Table of volume per atom, minimum direct gap and density for crystals of four elements

Here are calculated volume per atom, minimum direct gap and density for 15 crystals of four elements. The calculations were done with LDA in SIESTA.

```
crystal      structure  volume per atom (Å³)  minimum direct gap (eV)  density (g/cm³)
LiGeBO4            I-4                  9.70                     4.97             3.77
Zr2HfTiO8        P-42m                 10.48                     3.39             7.09
ZnCdW2O8            P2                 11.32                     2.86             8.24
Ca3Ga2Cl2O5     I4/mmm                 13.44                     3.66             4.23
Ba2BiSbO6          R-3                 15.40                     2.48             7.56
FePdAs2Se2        P2_1                 16.74                     0.43             7.77
ZrHf3Se2S6          Pm                 21.12                     0.36             6.40
Ga4SbAsP2           Cm                 22.42                     0.26             4.98
Al3In2As3P2        R3m                 23.51                     1.00             4.22
Zn4Te2SeS         P3m1                 24.20                     0.48             5.38
MgSnTeS         Pmn2_1                 25.62                     1.20             4.91
MgZn5Te5S         P3m1                 26.34                     0.71             5.36
BiAsTeSe2          R3m                 26.44                     0.29             7.15
Mg2Cd2TeSe3       P3m1                 28.45                     0.96             4.65
GaIn3TeSe3          Cm                 28.66                     0.19             5.64
```

Of all entries, LiGeBO4 has the largest minimum direct gap, at 4.97 eV, and GaIn3TeSe3 has the smallest, at 0.19 eV. As a rule, the larger the volume per atom, the smaller the minimum direct gap, although the trend is not strict. One exception is Mg2Cd2TeSe3: its volume per atom is larger than that of Ga4SbAsP2 (28.45 Å³ against 22.42 Å³), yet its minimum direct gap is larger (0.96 eV against 0.26 eV). A further case is MgSnTeS compared with FePdAs2Se2. Its volume per atom is larger (25.62 Å³ versus 16.74 Å³), and still the minimum direct gap comes out larger for MgSnTeS, at 1.20 eV against 0.43 eV for FePdAs2Se2. Mean minimum direct gap: 3.47 eV for the 5 crystals that contain oxygen, 0.59 eV for all others.